## Results for crystals of space group R3: shear modulus, effective hole mass and density

We report the shear modulus, effective hole mass and density of 12 crystals of space group R3. All values were computed with PBE in the unnamed code.

| crystal | shear modulus (GPa) | hole mass (mₑ) | density (g/cm³) |
|---|---|---|---|
| Zr4Te3SO4 | 38 | 0.578 | 6.446 |
| Zr4TeS3O4 | 46 | 0.842 | 5.454 |
| HfZnFe2O6 | 52 | 2.054 | 6.809 |
| MgCdSn2O6 | 56 | 2.360 | 6.219 |
| YGaIn2O6 | 58 | 1.933 | 6.331 |
| LaSc2GaO6 | 64 | 1.833 | 5.314 |
| LaSc2AlO6 | 64 | 2.194 | 4.772 |
| ScAlGaBiO6 | 71 | 1.879 | 6.591 |
| HfCd2SnO6 | 73 | 2.502 | 7.901 |
| AlGa3In4O12 | 73 | 3.033 | 6.551 |
| LuSc2AlO6 | 81 | 1.966 | 5.575 |
| Na3LiNb2Sb2O12 | 84 | 3.297 | 4.909 |

Among these crystals, the shear modulus is highest for Na3LiNb2Sb2O12 (84 GPa). It is lowest for Zr4Te3SO4 (38 GPa). We observe a positive trend between the effective hole mass and the shear modulus. Exceptions may occur.

The trend does not hold for MgCdSn2O6 and ScAlGaBiO6. MgCdSn2O6 has an effective hole mass of 2.360 mₑ, which is larger than the 1.879 mₑ of ScAlGaBiO6. Its shear modulus of 56 GPa is still lower than the 71 GPa of ScAlGaBiO6. For the 4 crystals that contain aluminium, the shear modulus averages 72 GPa. For the others, it averages 59 GPa. YGaIn2O6 and LuSc2AlO6 have nearly the same effective hole mass, at 1.933 mₑ and 1.966 mₑ. Their shear moduli differ clearly, at 58 GPa and 81 GPa.